## Calculated net spin moment per atom, lattice parameter c, formation energy and volume per atom of crystals of space group Ima2 that contain vanadium

Calculations with PBE in VASP gave the net spin moment per atom, lattice parameter c, formation energy and volume per atom shown here. The table contains 9 crystals of space group Ima2 that contain vanadium.

\begin{tabular}{lrrrr}
\hline
crystal & net moment per atom (μB) & c (Å) & formation energy (eV/atom) & volume per atom (Å³) \\
\hline
Na2SrV4 & 0.000 & 6.64 & 0.750 & 26.34 \\
Hf2VRu3As3 & 0.157 & 6.73 & -0.615 & 15.75 \\
Nb2VRe3Ge3 & 0.000 & 6.82 & -0.152 & 15.62 \\
VMn2Rh3Ge3 & 1.022 & 6.59 & -0.337 & 14.75 \\
Ta2VMn3Ga3 & 0.436 & 6.43 & -0.119 & 14.50 \\
VRuGe & 0.195 & 6.51 & -0.262 & 14.41 \\
V3Os3Si2Ge & 0.200 & 6.39 & -0.282 & 14.13 \\
VRuSi & 0.227 & 6.39 & -0.524 & 13.57 \\
V3Mn3Si2Ge & 0.031 & 6.27 & -0.373 & 12.70 \\
\hline
\end{tabular}

A larger lattice parameter c tends to go with a larger volume per atom. The rule does not hold for every pair. Nb2VRe3Ge3 and Na2SrV4 form an exception. The lattice parameter c of Nb2VRe3Ge3 is 6.82 Å, against 6.64 Å for Na2SrV4. The volume per atom of Nb2VRe3Ge3 is 15.62 Å³, which is smaller than the 26.34 Å³ of Na2SrV4. For the 3 crystals that contain silicon, the lattice parameter c averages 6.35 Å. For all others it averages 6.62 Å. The densities here are probably slightly too low. PBE usually gives volumes slightly larger than measured.